Listed below are 11 crystals of three elements with their band gaps, as computed with PBE in Quantum ESPRESSO. The crystal structures were relaxed beforehand with PBE+D3(BJ), a different method from the one used for these values. The column of mean atomic mass depends only on the formula of each crystal, not on the calculations.

| crystal | structure | band gap (eV) | mean atomic mass (u) |
|---|---|---|---|
| Zn2SO4 | P2/c | 2.520 | 32 |
| Al4Se3S | P3m1 | 1.241 | 47 |
| WMoSe4 | Pmmn | 0.789 | 99 |
| Sn3SeS5 | P3m1 | 0.765 | 66 |
| CuBiCl4 | C2/m | 0.670 | 69 |
| PtSnS4 | P2/m | 0.668 | 74 |
| In4Se3S | P3m1 | 0.402 | 91 |
| ReWSe4 | P-6m2 | 0.000 | 114 |
| ReTeSe | P-6m2 | 0.000 | 131 |
| ZrTeSe | P-6m2 | 0.000 | 99 |
| PtSeS | P-3m1 | 0.000 | 102 |

The 8 crystals in the table that contain selenium differ in mean band gap from the others: 0.400 eV compared with 1.286 eV. The band gap tends to fall as the mean atomic mass rises across the table. WMoSe4 and PtSnS4 are one exception. WMoSe4 has the higher mean atomic mass of the two, 99 u compared with 74 u, while its band gap, 0.789 eV, is larger than that of PtSnS4, 0.668 eV.